## The maximum atomic spin moments of crystals of four elements

The table lists the maximum atomic spin moments of 16 crystals of four elements, calculated with LDA in SIESTA. All structures had been relaxed with PBE prior to the calculations reported here. Mean atomic masses in the table follow from the formulas and are not outputs of the calculations.

| crystal | mean atomic mass (u) | max. spin moment of an atom (μB) |
|---|---|---|
| Sc2Mn2N3Cl3 (P-6m2) | 34.8 | 3.869 |
| CaZrFe2O6 (R32) | 33.9 | 3.582 |
| Y2MnCoO6 (P-6m2) | 38.8 | 3.524 |
| Y2MnNiO6 (P-6m2) | 38.7 | 3.456 |
| FeAuSeO (P4/nmm) | 86.9 | 3.330 |
| FeCo2Ni2Ru (Pm) | 65.4 | 2.269 |
| ZrRuSn2O6 (R3m) | 52.6 | 1.268 |
| Sr2ZrRuO6 (P4/mmm) | 46.4 | 0.891 |
| VAlCu4O6 (F222) | 35.7 | 0.843 |
| CsRbFe4As4 (Cmmm) | 74.1 | 0.823 |
| LiMoP2O8 (P2_1/c) | 24.4 | 0.766 |
| SrLiTiH6 (F-43m) | 16.5 | 0.718 |
| Co2NiIrAs2 (P-62m) | 86.4 | 0.459 |
| Ti2TaNbCo8 (P3m1) | 70.1 | 0.419 |
| BaCaV2O6 (P-6m2) | 37.5 | 0.225 |
| LiTiPbH6 (F-43m) | 29.8 | 0.051 |

Of all entries, the largest maximum atomic spin moment belongs to Sc2Mn2N3Cl3 (3.869 μB) and the smallest maximum atomic spin moment to LiTiPbH6 (0.051 μB). No consistent trend connects the mean atomic mass with the maximum atomic spin moment in this table. The mean atomic mass hardly distinguishes FeAuSeO from Co2NiIrAs2, at 86.9 u and 86.4 u, whereas the maximum atomic spin moment differs clearly: 3.330 μB against 0.459 μB.